I calculated the mean nearest-neighbour distance and elastic constant C13 of 8 crystals of space group P4/mmm with PBE in GPAW 26.7.0 and list the results in the table below. The mean atomic mass in the table is not a result of the calculations but follows directly from each formula.

\begin{tabular}{lrrr}
\hline
crystal & mean nearest-neighbour distance (Å) & mean atomic mass (u) & C13 (GPa) \\
\hline
YInN2 & 2.407 & 57.9 & 94.1 \\
ZnNi & 2.522 & 62.0 & 135.9 \\
CuAgCl2 & 2.703 & 60.6 & 45.3 \\
PdIr & 2.745 & 149.3 & 201.2 \\
NbAl & 2.825 & 59.9 & 106.4 \\
Sn2TeS & 3.076 & 99.3 & 7.9 \\
LaSnPb2 & 3.476 & 168.0 & 40.0 \\
Rb2IBr & 3.736 & 94.4 & 4.0 \\
\hline
\end{tabular}

In general, the mean nearest-neighbour distance is smaller where the elastic constant C13 is higher, although the trend is not strict. An exception is found for PdIr and YInN2: the elastic constant C13 of PdIr is higher (201.2 GPa against 94.1 GPa), yet its mean nearest-neighbour distance is larger (2.745 Å against 2.407 Å). Likewise, the elastic constant C13 of NbAl (106.4 GPa) is higher than that of CuAgCl2 (45.3 GPa), while the mean nearest-neighbour distance of NbAl (2.825 Å) is larger than that of CuAgCl2 (2.703 Å). In terms of elastic constant C13, PdIr (201.2 GPa) and Rb2IBr (4.0 GPa) mark the two ends of the set.